Crystals that contain germanium: formation energy, maximum zone-centre phonon frequency without LO shift and lattice thermal conductivity at 300 K

The table below lists the formation energy, maximum zone-centre phonon frequency without LO shift and lattice thermal conductivity at 300 K of 14 crystals that contain germanium. All values were calculated with r2SCAN in the unnamed code. It should be kept in mind that such calculations cannot tell whether every crystal listed here can actually be made. Some are known only from calculations.

```json
[
  {"crystal": "Ge3Sn3N8", "structure": "R-3m", "formation energy (eV/atom)": 0.0691, "max. phonon at Γ, no LO shift (cm⁻¹)": 818.0, "lattice thermal conductivity at 300 K (W/(m K))": 30},
  {"crystal": "Cu2GeS3", "structure": "Imm2", "formation energy (eV/atom)": -0.4274, "max. phonon at Γ, no LO shift (cm⁻¹)": 396.8, "lattice thermal conductivity at 300 K (W/(m K))": 7},
  {"crystal": "Ge3Sn", "structure": "P-3m1", "formation energy (eV/atom)": 0.0588, "max. phonon at Γ, no LO shift (cm⁻¹)": 279.0, "lattice thermal conductivity at 300 K (W/(m K))": 23},
  {"crystal": "Cu2HgGeTe4", "structure": "I-42m", "formation energy (eV/atom)": -0.1477, "max. phonon at Γ, no LO shift (cm⁻¹)": 221.3, "lattice thermal conductivity at 300 K (W/(m K))": 3},
  {"crystal": "Cu2GeSe3", "structure": "Imm2", "formation energy (eV/atom)": -0.2945, "max. phonon at Γ, no LO shift (cm⁻¹)": 269.7, "lattice thermal conductivity at 300 K (W/(m K))": 6},
  {"crystal": "Ge11Sn3", "structure": "R3m", "formation energy (eV/atom)": 0.0496, "max. phonon at Γ, no LO shift (cm⁻¹)": 281.0, "lattice thermal conductivity at 300 K (W/(m K))": 22},
  {"crystal": "HfGe2N4", "structure": "R3m", "formation energy (eV/atom)": -0.4914, "max. phonon at Γ, no LO shift (cm⁻¹)": 891.1, "lattice thermal conductivity at 300 K (W/(m K))": 5},
  {"crystal": "CuGeAsS", "structure": "R3m", "formation energy (eV/atom)": -0.2772, "max. phonon at Γ, no LO shift (cm⁻¹)": 378.8, "lattice thermal conductivity at 300 K (W/(m K))": 15},
  {"crystal": "Si11Ge", "structure": "P3m1", "formation energy (eV/atom)": 0.0036, "max. phonon at Γ, no LO shift (cm⁻¹)": 508.8, "lattice thermal conductivity at 300 K (W/(m K))": 74},
  {"crystal": "Si3Ge5", "structure": "R3m", "formation energy (eV/atom)": 0.0123, "max. phonon at Γ, no LO shift (cm⁻¹)": 479.2, "lattice thermal conductivity at 300 K (W/(m K))": 41},
  {"crystal": "ZnCu2GeTe4", "structure": "I-4", "formation energy (eV/atom)": -0.2313, "max. phonon at Γ, no LO shift (cm⁻¹)": 213.9, "lattice thermal conductivity at 300 K (W/(m K))": 9},
  {"crystal": "SiGe3", "structure": "P-3m1", "formation energy (eV/atom)": 0.0155, "max. phonon at Γ, no LO shift (cm⁻¹)": 474.2, "lattice thermal conductivity at 300 K (W/(m K))": 46},
  {"crystal": "CuGeAsTe", "structure": "R3m", "formation energy (eV/atom)": -0.0553, "max. phonon at Γ, no LO shift (cm⁻¹)": 246.4, "lattice thermal conductivity at 300 K (W/(m K))": 12},
  {"crystal": "Zn2SiGeAs4", "structure": "I-4", "formation energy (eV/atom)": -0.2571, "max. phonon at Γ, no LO shift (cm⁻¹)": 384.2, "lattice thermal conductivity at 300 K (W/(m K))": 19}
]
```

The highest lattice thermal conductivity at 300 K in the table is found for Si11Ge (74 W/(m K)), and the lowest lattice thermal conductivity at 300 K for Cu2HgGeTe4 (3 W/(m K)). A higher formation energy mostly goes with a higher lattice thermal conductivity at 300 K in this table, but not in every case. Not all crystals follow the trend, as Ge3Sn and Si11Ge show. The formation energy is higher for Ge3Sn (0.0588 eV/atom versus 0.0036 eV/atom), but the lattice thermal conductivity at 300 K of Ge3Sn, 23 W/(m K), is lower than that of Si11Ge, 74 W/(m K).